### The net spin moment per atom and formation energy of crystals of space group Immm

The table below lists the calculated net spin moment per atom and formation energy of 8 crystals of space group Immm. All values were obtained with PBE+U in VASP.

```
crystal,net moment per atom (μB),formation energy (eV/atom)
Ba2Fe2CuO5,0.00,-1.97
Sr3Mn2O5,0.90,-2.54
Ba3Fe2O5,0.00,-2.37
NaTi4Co3O12,0.10,-2.64
Fe2CoO3,0.00,-1.38
Ba3Mn2O5,0.91,-2.46
GdAl6Cu6,0.00,-0.35
Ca3Mn2O5,0.83,-2.60
```

Broadly speaking, net spin moment per atom and formation energy move in opposite directions in this table. One departure from the rule concerns Ba3Mn2O5 and NaTi4Co3O12. Although Ba3Mn2O5 has the larger net spin moment per atom (0.91 μB, compared with 0.10 μB), its formation energy of -2.46 eV/atom is higher than the -2.64 eV/atom of NaTi4Co3O12. Those 3 crystals that contain manganese average 0.88 μB in net spin moment per atom, while the remaining ones average 0.02 μB.